Band gap and effective hole mass computed for sheets that contain sulfur

Below are band gap and effective hole mass of 11 sheets that contain sulfur. All values were calculated in SIESTA 5.4.2 with LDA. Before these calculations, each structure was relaxed with PBE+D3(BJ).

```
crystal             form  band gap (eV)  hole mass (mₑ)
Pd3P2S8         2 layers          1.526             1.1
Ga5InSe4S2      2 layers          1.423             3.5
GaInS2          2 layers          1.398             3.3
WMoSe3S         2 layers          1.059             1.2
In4Se3S         2 layers          1.040             1.7
BiSbS3      single layer          1.016             1.4
Hf2SeS3         2 layers          0.622             0.2
WMoSeS3         3 layers          0.613             0.9
ZrSnSe3S        2 layers          0.540             0.3
Hf4TiS10        2 layers          0.497             0.2
Hf2TiSnS8       2 layers          0.374             0.3
```

The 3 crystals that contain indium have a mean effective hole mass of 2.8 mₑ, the others one of 0.7 mₑ. On the whole, the band gap is larger where the effective hole mass is larger. In4Se3S is an exception: its effective hole mass is larger than that of Pd3P2S8 (1.7 mₑ against 1.1 mₑ), yet its band gap is smaller (1.040 eV against 1.526 eV). Another exception: ZrSnSe3S exceeds Hf2SeS3 in effective hole mass (0.3 mₑ against 0.2 mₑ), while its band gap of 0.540 eV is smaller than the 0.622 eV of Hf2SeS3.